### Crystals that contain oxygen: Young's modulus, elastic constant C13 and refractive index

Listed below are 8 crystals that contain oxygen, each with its Young's modulus, elastic constant C13 and refractive index, all calculated with PBE as implemented in VASP 6.6.1. Whether all of these crystals can actually be made is not something calculations of this kind reveal, and several exist only on paper.

| crystal | Young's modulus (GPa) | C13 (GPa) | long-wavelength refractive index |
|---|---|---|---|
| LiTaO3 (R3c) | 206 | 77 | 2.3 |
| BaCaSn2O6 (P4/mmm) | 204 | 75 | 2.2 |
| Li2TaAsO6 (P4/m) | 278 | 62 | 2.3 |
| TiGe2SnO6 (R3m) | 98 | 59 | 2.4 |
| LiAlO2 (R-3m) | 244 | 28 | 1.7 |
| Yb2SO (P4/mmm) | 139 | 27 | 2.2 |
| LiYSO (P3m1) | 72 | 22 | 2.1 |
| SiSb2O7 (P6_3/m) | 48 | 20 | 1.9 |

In general, the Young's modulus increases with the elastic constant C13, although the correspondence is not strict. LiTaO3 departs from this tendency. Its elastic constant C13 is higher than that of Li2TaAsO6 (77 GPa against 62 GPa), yet its Young's modulus is lower (206 GPa against 278 GPa).

Separating out the 4 crystals that contain lithium gives a mean Young's modulus of 200 GPa for this group and 122 GPa for the others. Of the crystals listed, Li2TaAsO6 has the highest Young's modulus, at 278 GPa, and SiSb2O7 the lowest Young's modulus, at 48 GPa.